### The surface energy, ionisation energy and band gap of films with (010) faces that contain carbon

The table lists the surface energy, ionisation energy and band gap of 8 films with (010) faces that contain carbon, all calculated with PBEsol in GPAW.

| crystal | crystal structure | film | surface energy (J/m²) | ionisation energy (eV) | band gap (eV) |
|---|---|---|---|---|---|
| Pt2GeCO2(010) | Pc | 10.8 Å | 0.24 | 6.19 | 0.5 |
| PbCO3(010) | Pnma | 10.3 Å | 0.37 | 6.80 | 3.4 |
| Si2GeC(010) | Cm | 3.5 Å | 0.67 | 4.94 | 0.9 |
| Ge7C(010) | Cm | 3.8 Å | 0.73 | 4.92 | 0.6 |
| Si2GeSnC2(010) | Cm | 3.4 Å | 0.94 | 5.05 | 1.3 |
| Si6GeC(010) | Cm | 3.7 Å | 1.02 | 5.11 | 0.7 |
| Si2CSO(010) | Cc | 9.3 Å | 1.13 | 6.24 | 2.0 |
| Si3Ge3SnC(010) | Cm | 7.7 Å | 1.15 | 4.75 | 0.0 |

At the top of the range in ionisation energy stands PbCO3(010) with 6.80 eV. At the bottom stands Si3Ge3SnC(010) with 4.75 eV. A larger band gap usually goes with a higher ionisation energy, although the trend is not strict. Si2GeC(010) and Pt2GeCO2(010) run against this trend: Si2GeC(010) has the larger band gap (0.9 eV against 0.5 eV), yet its ionisation energy is lower, 4.94 eV against 6.19 eV. Of the crystals in the table, 3 contain oxygen. Their mean ionisation energy is 6.41 eV, against 4.95 eV for the remainder.